Calculated band gap, density, formation energy and mean nearest-neighbour distance for crystals that contain indium

We used VASP with r2SCAN to calculate the band gap, density, formation energy and mean nearest-neighbour distance of 9 crystals that contain indium. The table shows what came out. Calculations like these do not tell us whether all of these crystals can actually be made, and some of them exist only on paper.

```
crystal,structure,band gap (eV),density (g/cm³),formation energy (eV/atom),mean nearest-neighbour distance (Å)
AlIn2Si3C3N3,P31m,2.66,4.91,-0.471,1.879
InAlN2,Pna2_1,2.07,5.54,-0.896,1.954
Al2In4B2SbAs7,Amm2,0.47,5.20,-0.175,2.348
AlGaIn4Sb6,Cm,0.23,5.37,-0.230,2.759
In6As5P,Pm,0.21,5.41,-0.386,2.616
InAgSe2,I4/mcm,0.21,6.63,-0.338,2.764
InSn3,I-42d,0.00,7.14,0.086,3.029
InCuO,P4_322,0.00,5.94,-0.530,1.999
NbInTe4,Imma,0.00,6.16,-0.343,2.836
```

Of all the crystals in the table, InSn3 has the highest density (7.14 g/cm³) and AlIn2Si3C3N3 the lowest (4.91 g/cm³). When we compare the density with the band gap, we see that a higher density usually comes with a smaller band gap.

This does not hold for InAlN2 and AlGaIn4Sb6, though: the density of InAlN2 is higher (5.54 g/cm³ compared with 5.37 g/cm³), yet its band gap is larger than that of AlGaIn4Sb6 (2.07 eV compared with 0.23 eV). InAgSe2 and InCuO also break the pattern: InAgSe2 has the higher density (6.63 g/cm³ against 5.94 g/cm³), yet its band gap of 0.21 eV is larger than the 0.00 eV of InCuO. We split the table into the 4 crystals that contain aluminium and the others. The mean density is 5.25 g/cm³ for the first group and 6.26 g/cm³ for the second.